# Calculated volume per atom and density of elemental crystals

The values in this table come from r2SCAN+rVV10 calculations in VASP 6.6.1 and cover the volume per atom and density of 8 elemental crystals.

| crystal | structure | volume per atom (Å³) | density (g/cm³) |
|---|---|---|---|
| Li | hcp | 21.0 | 0.55 |
| Sc | fcc | 24.9 | 3.00 |
| Sn | P6_3/mmc | 34.8 | 5.66 |
| Te | Pmc2_1 | 32.7 | 6.48 |
| Fe | bcc | 11.6 | 7.99 |
| Nb | bcc | 18.2 | 8.50 |
| Co | P6_3/mmc | 10.6 | 9.24 |
| Fe | hcp | 9.8 | 9.45 |

Crystals with a larger volume per atom mostly have a lower density. Sn departs from this tendency: its volume per atom is larger than that of Li (34.8 Å³ against 21.0 Å³), yet its density is higher (5.66 g/cm³ against 0.55 g/cm³). The higher density of Sn comes from the mass of its atoms. They average 118.7 u, compared with 6.9 u in Li, which outweighs the larger volume per atom of Sn. The density ranges from 0.55 g/cm³ for Li to 9.45 g/cm³ for Fe (hcp).